**A table of effective hole mass, maximum zone-centre phonon frequency without LO shift and elastic constant C44 for crystals that contain chlorine**

For 7 crystals that contain chlorine, the effective hole mass, maximum zone-centre phonon frequency without LO shift and elastic constant C44 were calculated with r2SCAN. The calculations were done in the unnamed code. The table shows the results.

| crystal | structure | hole mass (mₑ) | max. phonon at Γ, no LO shift (cm⁻¹) | C44 (GPa) |
|---|---|---|---|---|
| K2Na3Cl5 | I4/mmm | 2.36 | 238.44 | 9 |
| K4BrCl3 | R-3m | 2.29 | 191.57 | 15 |
| LaSc2S4Cl | P4/mmm | 0.62 | 339.93 | 8 |
| Na4MgTe2Cl2 | I4/mmm | 0.55 | 299.08 | 14 |
| TlCl | rock salt | 0.48 | 74.82 | 3 |
| Tl2ICl | P4/mmm | 0.35 | 70.34 | 2 |
| In2ICl | P4/mmm | 0.24 | 75.59 | 2 |

When the elastic constant C44 is higher, the effective hole mass is usually larger too. One exception can be seen when K4BrCl3 is compared with K2Na3Cl5. K4BrCl3 has the higher elastic constant C44, 15 GPa against 9 GPa. But its effective hole mass is smaller, 2.29 mₑ against 2.36 mₑ.